# Memo on mean nearest-neighbour distance and formation energy of crystals that contain indium

The table below lists the mean nearest-neighbour distance and formation energy of 7 crystals that contain indium, which I calculated with PBEsol in VASP 6.6.1. Mean atomic masses are taken from the formulas, not from the calculations.

```
crystal       structure  mean atomic mass (u)  mean nearest-neighbour distance (Å)  formation energy (eV/atom)
Na2InH4BrO4      P4/nmm                 25.73                                 1.43                      −1.376
InB2N3           Cmc2_1                 29.74                                 1.69                      −0.665
AlInCu2Sn2O8       C2/m                 45.31                                 1.99                      −1.486
ScAlInN3           C2/c                 38.13                                 2.12                      −0.982
In2Pt3         P6_3/mmc                162.98                                 2.74                      −0.485
TmInAg2         Heusler                124.87                                 2.98                      −0.338
InHg3            I4/mmm                179.15                                 3.08                      −0.025
```

The mean nearest-neighbour distance ranges from 1.43 Å for Na2InH4BrO4 to 3.08 Å for InHg3. I see a tendency for the mean nearest-neighbour distance to follow the mean atomic mass: where the mean atomic mass is higher, the mean nearest-neighbour distance is mostly larger too. One exception is AlInCu2Sn2O8: its mean atomic mass is higher than that of ScAlInN3 (45.31 u against 38.13 u), yet its mean nearest-neighbour distance is smaller (1.99 Å against 2.12 Å).